## The Poisson's ratio and Young's modulus of elemental crystals

This table collects the Poisson's ratio and Young's modulus of 17 elemental crystals. Each value was calculated in VASP with PBEsol.

```
crystal  structure  Poisson's ratio  Young's modulus (GPa)
P             R-3m            0.128                  150.9
La        P6_3/mmc            0.213                   46.3
Se          P3_121            0.224                   48.1
Si         diamond            0.230                  151.6
Fe             hcp            0.242                  501.0
S           P3_221            0.255                   17.1
S           P3_121            0.256                   17.1
Mg            C2/m            0.271                   51.8
Co             hcp            0.288                  310.8
La             hcp            0.292                   33.7
Ca        P6_3/mmc            0.295                   22.2
Ir             hcp            0.318                  421.1
Bi            R-3m            0.334                   38.9
Zr             hcp            0.355                   85.9
Nb           Fd-3m            0.375                  137.1
Au        P6_3/mmc            0.427                   76.3
In          I4/mmm            0.453                   12.7
```

With 0.453, the Poisson's ratio of In is the highest in the table. That of P, 0.128, is the lowest. The Young's modulus and the Poisson's ratio show no clear relation in this table.